**Crystals that contain lithium: mean nearest-neighbour distance, shear modulus and transverse speed of sound**

The table lists the mean nearest-neighbour distance, shear modulus and transverse speed of sound of 12 crystals that contain lithium. All values were calculated with PET-MAD-S 1.6 in UPET 0.3.1.

```
crystal     structure  mean nearest-neighbour distance (Å)  shear modulus (GPa)  transverse speed of sound (km/s)
Li2SeC2SN2         Pm                               1.4981                    5                             1.781
Li2AlRu         F-43m                               2.5856                   38                             2.946
LiIn2Pt       Heusler                               2.8323                   33                             1.806
Li4AgAuSb2      P-4m2                               2.8362                   22                             1.810
Li2AlInSe4        I-4                               2.4626                   18                             2.110
Na2LiAs3S6       P2/m                               2.5191                   37                             3.210
BaLiSb          P-6m2                               3.0817                   22                             2.169
LiAl2AgTe4        I-4                               2.6658                   16                             1.866
Li4AsH         I4_1/a                               1.9948                   15                             2.824
Na2LiBr2Cl       P3m1                               2.8028                   12                             2.033
LiCu2SbS4       I-42m                               2.3252                   23                             2.431
LiNbP2           R-3m                               2.5597                   33                             2.898
```

Across these crystals, the shear modulus and the mean nearest-neighbour distance varied without any clear relation to each other. The largest mean nearest-neighbour distance in the table belonged to BaLiSb (3.0817 Å), the smallest to Li2SeC2SN2 (1.4981 Å).